Data on effective hole mass, volume per atom and minimum direct gap for crystals of four elements

The table below holds the effective hole mass, volume per atom and minimum direct gap of 7 crystals of four elements, obtained from rSCAN calculations performed in VASP 6.6.1. Unlike the other columns, the mean atomic mass comes directly from the formula, not from the calculations.

| crystal | structure | hole mass (mₑ) | volume per atom (Å³) | mean atomic mass (u) | minimum direct gap (eV) |
|---|---|---|---|---|---|
| Al4SbAs2P | Pmm2 | 0.35 | 23.70 | 51.3 | 1.07 |
| AlGaIn2N4 | Pm | 0.41 | 13.17 | 47.8 | 1.07 |
| LiRePb2O6 | Fm-3m | 0.48 | 12.41 | 70.4 | 1.70 |
| Ag6AsPS6 | R3 | 0.57 | 21.39 | 67.5 | 1.89 |
| TaPb2BiO6 | Amm2 | 0.63 | 16.69 | 90.0 | 2.19 |
| BaZrGa2O6 | P4/mmm | 1.18 | 11.31 | 46.4 | 2.57 |
| LuScTa2O8 | P2 | 2.19 | 12.08 | 59.2 | 4.60 |

For the 4 crystals that contain oxygen, the minimum direct gap averages 2.76 eV, compared with 1.34 eV for the rest. A larger effective hole mass mostly goes with a larger minimum direct gap.